Calculated effective electron mass and Young's modulus are given below for 15 crystals of space group P3m1. All values were obtained with PBEsol using VASP 6.6.1.

\begin{tabular}{lrr}
\hline
crystal & electron mass (mₑ) & Young's modulus (GPa) \\
\hline
CsTiTlF6 & 7.04 & 19.4 \\
ScAl2GaN4 & 0.93 & 194.7 \\
B8P7N & 0.52 & 389.8 \\
LaAlInN3 & 0.46 & 118.9 \\
ZnBeTe2 & 0.34 & 75.4 \\
Be5CdSe6 & 0.33 & 101.9 \\
Al3SbAsP & 0.33 & 92.5 \\
Si5Ge & 0.26 & 148.0 \\
Mg2AsCl & 0.19 & 32.2 \\
Zn4SeS3 & 0.15 & 85.9 \\
Zn3Cd3SeS5 & 0.13 & 60.7 \\
MgZnCdSe3 & 0.11 & 47.7 \\
BeCd2Te2Se & 0.10 & 33.4 \\
GaInN2 & 0.05 & 185.2 \\
AlGa2As3 & 0.05 & 104.9 \\
\hline
\end{tabular}

- The highest Young's modulus here belongs to B8P7N (389.8 GPa), and the lowest to CsTiTlF6 (19.4 GPa).
- The Young's modulus shows no obvious dependence on the effective electron mass across the table.
- The 4 crystals that contain nitrogen have a mean Young's modulus of 222.2 GPa. For the remainder the mean is 72.9 GPa.